We calculated the longitudinal speed of sound, Debye temperature and elastic constant C11 of 10 crystals of space group R-3m with PBE, using VASP, and the results are collected in the table.

```
crystal  longitudinal speed of sound (km/s)  elastic Debye temperature (K)  C11 (GPa)
SnPbTe2                                3.24                            195      72.54
CaGe2                                  4.65                            312      95.55
InCuO2                                 5.24                            335     163.25
LaOF                                   5.38                            379     176.18
LiScF4                                 5.57                            411     136.79
AlAuO2                                 5.39                            413     291.77
Hf2CO                                  5.25                            424     377.07
AlNi                                   6.30                            470     218.61
Hf5C2N3                                6.17                            538     500.70
ZrGeN2                                 6.77                            551     298.66
```

Of all the crystals listed, ZrGeN2 has the highest longitudinal speed of sound (6.77 km/s) and SnPbTe2 the lowest (3.24 km/s). If we compare the Debye temperature with the longitudinal speed of sound, we find that the two rise together for the most part. One exception is Hf2CO compared with LiScF4. Although the Debye temperature of Hf2CO is higher, at 424 K against 411 K, its longitudinal speed of sound of 5.25 km/s is lower than the 5.57 km/s of LiScF4.